For 7 crystals with the cubic perovskite structure, we calculated the formation energy and elastic constant C44 with SevenNet-l3i5 in SevenNet 0.13.0, and the results are gathered in the table below.

```
crystal  formation energy (eV/atom)  C44 (GPa)
NbPbO3                       -1.921         44
SrRuS3                       -0.553         17
KMgF3                        -3.332         43
SrTiO3                       -3.144         99
LaAlSe3                      -1.161         32
CaTaO3                       -2.763         22
LaAuO3                       -1.392         18
```

Among these crystals, SrRuS3 has the highest formation energy, at -0.553 eV/atom, and KMgF3 the lowest formation energy, at -3.332 eV/atom. There is a general tendency for the elastic constant C44 to be lower in crystals whose formation energy is higher. Not every pair follows this. Although NbPbO3 has a higher formation energy than KMgF3 (-1.921 eV/atom against -3.332 eV/atom), its elastic constant C44 is higher (44 GPa against 43 GPa).